Computed minimum direct gaps of selected crystals of space group P3m1

This table holds calculated minimum direct gaps for 8 crystals of space group P3m1. The calculations were done in GPAW at the HSE06@PBE level. All structures come from a preceding relaxation carried out with LDA. The mean atomic mass is given by the formula of each crystal and was not computed.

| crystal | minimum direct gap (eV) | mean atomic mass (u) |
|---|---|---|
| HfSi3O8 | 6.18 | 32.6 |
| MgZn2S3 | 3.67 | 41.9 |
| MgZn2O3 | 3.16 | 33.8 |
| MgZn2Se3 | 2.69 | 65.3 |
| ZrSi7C8 | 1.90 | 24.0 |
| B6Sb5As | 1.49 | 62.4 |
| Cd3Te2Se | 1.07 | 111.9 |
| Cd2TeSe | 1.00 | 107.8 |

No crystal in the table exceeds the minimum direct gap of HfSi3O8, which is 6.18 eV, and none falls below that of Cd2TeSe, which is 1.00 eV. Crystals with a higher mean atomic mass mostly have a smaller minimum direct gap. The tendency does not hold for MgZn2S3 and ZrSi7C8. With 41.9 u against 24.0 u, MgZn2S3 has the higher mean atomic mass, but with 3.67 eV against 1.90 eV, its minimum direct gap is larger.